Calculated with PBEsol in VASP, the density of states near the Fermi level, work function and mean nearest-neighbour distance of 8 films with (001) faces that contain palladium are set out below.

```
crystal	crystal structure	film	DOS within 0.2 eV of the Fermi level (states/eV per atom)	work function (eV)	mean nearest-neighbour distance (Å)
AuPd2(001)	Cmcm	9.9 Å	1.3	5.37	2.75
Pd3B(001)	Pnma	7.2 Å	0.4	5.01	2.07
PdPt3Ru(001)	–	14 Å, Pd at the surface	1.1	4.64	2.67
Pd(001)	–	10 Å, Pd at the surface	2.0	5.21	2.72
Pd3Ir2(001)	Immm	13.6 Å	1.5	4.99	2.66
Hf3NiPd3Si2(001)	–	11 Å, Ni at the surface	0.7	3.76	2.50
NiPd2IrGe2(001)	P-4m2	12.7 Å	0.5	4.76	2.47
PdSe2(001)	Pa-3	9.3 Å	0.6	4.78	2.45
```

On the whole, a higher density of states near the Fermi level goes with a larger mean nearest-neighbour distance. Compare Pd(001) with AuPd2(001): the density of states near the Fermi level is 2.0 states/eV per atom for Pd(001) and 1.3 states/eV per atom for AuPd2(001), so higher for Pd(001), whereas the mean nearest-neighbour distance of Pd(001), 2.72 Å, is smaller than that of AuPd2(001), 2.75 Å.